For 9 point defects in crystals that contain gallium, the table gives distance to the site's neighbours and maximum gap near the Fermi level. Everything in it was computed with r2SCAN in the unnamed plane-wave code.

| crystal | crystal structure | defect | mean distance to neighbours (Å) | max. gap near the Fermi level (eV) |
|---|---|---|---|---|
| GaInAsP | Cm | Zn-doped, cell of 36 atoms | 2.388 | 0.81 |
| GaN | zinc blende | 12.5% Cr | 1.953 | 0.83 |
| Sc3GaN4 | R-3m | S-doped, cell of 32 atoms | 2.386 | 0.84 |
| GaCd2AgTe4 | I-42m | In-doped, cell of 32 atoms | 2.802 | 0.90 |
| Ga5InN6 | P3m1 | As-doped, cell of 36 atoms | 2.296 | 1.10 |
| Zn2GaAgSe4 | I-42m | P-doped, cell of 32 atoms | 2.349 | 1.22 |
| GaP | zinc blende | 6.25% Ge | 2.390 | 1.45 |
| GaAlAs2 | Pmn2_1 | Ge-doped, cell of 32 atoms | 2.435 | 1.53 |
| ScGa2InO6 | R3 | Al-doped, cell of 40 atoms | 1.976 | 3.49 |

At the top end for distance to the site's neighbours is In-doped GaCd2AgTe4 with 2.802 Å. At the bottom is GaN with 12.5% Cr with 1.953 Å. There's no clear trend linking the maximum gap near the Fermi level to the distance to the site's neighbours among these crystals. Compare GaN with 12.5% Cr (distance to the site's neighbours 1.953 Å, maximum gap near the Fermi level 0.83 eV) with Al-doped ScGa2InO6 (distance to the site's neighbours 1.976 Å, maximum gap near the Fermi level 3.49 eV): close in the first, clearly apart in the second.